Results for crystals of space group P4/mmm: elastic constant C33 and Debye temperature

UPET 0.3.1 calculations at the PET-OMAD-S level provide the elastic constant C33 and Debye temperature listed here for 7 crystals of space group P4/mmm.

| crystal | C33 (GPa) | elastic Debye temperature (K) |
|---|---|---|
| HfTaC2 | 624.6 | 509.6 |
| TaNbRh6 | 402.4 | 461.4 |
| TaAu | 299.9 | 267.2 |
| Li2InPb | 57.3 | 187.7 |
| CsBi | 56.2 | 152.5 |
| Li2GaPb | 55.5 | 203.5 |
| Li2AlPb | 52.8 | 227.9 |

The table shows a tendency for a higher elastic constant C33 to go along with a higher Debye temperature. Against the tendency, Li2InPb has a higher elastic constant C33 than Li2AlPb (57.3 GPa against 52.8 GPa) and still a Debye temperature that is lower, 187.7 K against 227.9 K.

With 624.6 GPa, HfTaC2 has the highest elastic constant C33 listed, while Li2AlPb has the lowest at 52.8 GPa. Down the group, with all else equal, the elastic constant C33 rises step by step: Li2AlPb 52.8 GPa, Li2GaPb 55.5 GPa, Li2InPb 57.3 GPa. Of the crystals in the table, 3 contain tantalum. Their mean elastic constant C33 is 442.3 GPa, while the remaining ones average 55.5 GPa.